Crystals of space group P4/mmm that contain magnesium: calculated elastic constant C44 and formation energy

For 9 crystals of space group P4/mmm that contain magnesium, we calculated the elastic constant C44 and formation energy with PBEsol, using VASP, and the results are collected in the table below. The mean atomic mass in the table is not a calculated result, but follows directly from the chemical formula. It should be kept in mind that the calculations say nothing about whether each of these crystals can actually be made, and some are known only on paper.

| crystal | C44 (GPa) | formation energy (eV/atom) | mean atomic mass (u) |
|---|---|---|---|
| Ca3MgO4 | 82.7 | −2.927 | 26 |
| MgGaHC | 53.3 | 0.390 | 27 |
| YMgNO | 119.8 | −2.203 | 36 |
| Mg2ZnCdO4 | 86.9 | −1.916 | 36 |
| Rb2MgZnF6 | 43.6 | −2.921 | 37 |
| LaMg7 | 37.6 | −0.035 | 39 |
| KMg4As2P | 2.3 | −0.621 | 40 |
| MgHgS2 | 30.3 | −0.727 | 72 |
| MgHgTe2 | 17.1 | −0.425 | 120 |

Of all the entries, YMgNO reaches the highest elastic constant C44, 119.8 GPa, whereas KMg4As2P shows the lowest, 2.3 GPa. Crystals with a higher elastic constant C44 tend to have a lower mean atomic mass. An exception is YMgNO: its elastic constant C44 is higher than that of Ca3MgO4 (119.8 GPa against 82.7 GPa), yet its mean atomic mass is higher (36 u against 26 u). For the 3 crystals that contain oxygen, the mean elastic constant C44 comes to 96.5 GPa, against 30.7 GPa for all others.